Calculations with PW91 in SIESTA gave the minimum direct gap and mean nearest-neighbour distance of 10 crystals that contain titanium. The table shows the results. The formula alone gives the mean atomic mass. No calculation is needed for it.

| crystal | structure | mean atomic mass (u) | minimum direct gap (eV) | mean nearest-neighbour distance (Å) |
|---|---|---|---|---|
| Ba3Hf2TiO9 | P-3m1 | 64.1 | 2.763 | 2.2147 |
| SrTi2PbO6 | P4/mmm | 48.7 | 1.978 | 2.1350 |
| Ba3ZrTi2O9 | Cmm2 | 49.5 | 2.347 | 2.1284 |
| LiLaTi2O6 | P4/mmm | 33.8 | 2.224 | 2.0925 |
| BaTiO3 | Amm2 | 46.6 | 2.768 | 2.0735 |
| ZrTi2Pb3O9 | Pmm2 | 63.5 | 2.431 | 2.0448 |
| ZrTiO4 | I-4m2 | 33.8 | 2.481 | 1.9991 |
| TiO2 | P4_2/mnm | 26.6 | 1.793 | 1.9604 |
| LiYTi2O6 | Pmn2_1 | 28.8 | 2.952 | 1.9369 |
| TiO2 | P1 | 26.6 | 3.634 | 1.8190 |

In this table, the mean nearest-neighbour distance of Ba3Hf2TiO9 is the largest, at 2.2147 Å. That of TiO2 (P1) is the smallest, at 1.8190 Å. In most cases, a larger mean nearest-neighbour distance comes with a higher mean atomic mass. An exception is SrTi2PbO6. Its mean nearest-neighbour distance of 2.1350 Å is larger than the 2.0448 Å of ZrTi2Pb3O9. Its mean atomic mass of 48.7 u is lower than the 63.5 u of ZrTi2Pb3O9.